# Computed Debye temperature and minimum optical phonon frequency for crystals of space group Pm

Calculated values of Debye temperature and minimum optical phonon frequency are given below for 15 crystals of space group Pm. All calculations were performed with MACE-MPA-0 in MACE.

```
crystal      elastic Debye temperature (K)  min. optical phonon at Γ (cm⁻¹)
In4SbAs2P                              207                            38.75
Ba2SrPb3O9                             226                            20.20
NiPt3Si2Ge2                            300                            49.51
HfW3Si3Ge                              318                            36.45
CoNi3Cu2Sn2                            329                            84.69
YGaIn2N4                               336                            73.39
AlGa2As2P                              352                            64.38
Ta4NbCr3C4                             410                            71.00
Pt3Ir5WMo7                             419                            68.73
Ti3IrSi4                               422                            73.34
HfNb3Si3Ge                             435                            85.82
TaNb2SbO10                             466                            37.93
Ti2Mo2CN                               503                            96.89
YScAl2N4                               554                           127.67
Fe5CoNi2B8                             707                           123.57
```

The highest Debye temperature in the table is found for Fe5CoNi2B8 (707 K), the lowest for In4SbAs2P (207 K). In general, the minimum optical phonon frequency is higher where the Debye temperature is higher. One exception is given by TaNb2SbO10 and CoNi3Cu2Sn2, with values of Debye temperature of 466 K and 329 K and values of minimum optical phonon frequency of 37.93 cm⁻¹ and 84.69 cm⁻¹. Here the crystal with the higher Debye temperature, TaNb2SbO10, has the lower minimum optical phonon frequency.